## Calculated basal-plane phonon-limited resistivity at 300 K, Fermi velocity, mean nearest-neighbour distance and electron–phonon coupling constant of crystals that contain tin

I computed the basal-plane phonon-limited resistivity at 300 K, Fermi velocity, mean nearest-neighbour distance and electron–phonon coupling constant of 11 crystals that contain tin at the PBEsol level with the unnamed plane-wave code, and the table below summarizes the values.

| crystal | basal-plane phonon-limited resistivity at 300 K (μΩ cm) | mean Fermi velocity (×10⁵ m/s) | mean nearest-neighbour distance (Å) | electron–phonon coupling λ |
|---|---|---|---|---|
| Ag2AuSn (P-6m2) | 8.00 | 11.463 | 2.88 | 0.522 |
| AuPdSnSb (P3m1) | 12.82 | 8.652 | 2.75 | 0.502 |
| SnSb (I4mm) | 8.32 | 12.468 | 2.89 | 0.501 |
| InAuPtSn (P3m1) | 7.99 | 8.848 | 2.73 | 0.462 |
| InAgAuSn (P3m1) | 9.47 | 10.576 | 2.80 | 0.452 |
| NiAuSn2 (P-3m1) | 8.64 | 7.489 | 2.62 | 0.417 |
| SnAs (I4mm) | 6.98 | 13.303 | 2.70 | 0.407 |
| CuPdSn2 (P-3m1) | 7.42 | 10.109 | 2.66 | 0.365 |
| NiAuPdSn (P3m1) | 14.42 | 4.703 | 2.51 | 0.333 |
| V2Sn (I4/mmm) | 20.66 | 3.297 | 2.62 | 0.324 |
| Ni3Sn (I4/mmm) | 9.54 | 3.951 | 2.58 | 0.141 |

The Fermi velocity and the basal-plane phonon-limited resistivity at 300 K mostly move in opposite directions in this table: a higher Fermi velocity usually goes with a lower basal-plane phonon-limited resistivity at 300 K. The tendency does not hold for SnSb and CuPdSn2. The Fermi velocity of SnSb is higher (12.468 ×10⁵ m/s, against 10.109 ×10⁵ m/s for CuPdSn2). Its basal-plane phonon-limited resistivity at 300 K is higher (8.32 μΩ cm, against 7.42 μΩ cm). I also find the tendency broken for InAgAuSn and InAuPtSn. Here InAgAuSn has a Fermi velocity of 10.576 ×10⁵ m/s and InAuPtSn one of 8.848 ×10⁵ m/s, so the Fermi velocity of InAgAuSn is higher, but the basal-plane phonon-limited resistivity at 300 K of InAgAuSn is higher, at 9.47 μΩ cm against 7.99 μΩ cm. The lowest Fermi velocity in this set is that of V2Sn (3.297 ×10⁵ m/s), and the highest is that of SnAs (13.303 ×10⁵ m/s).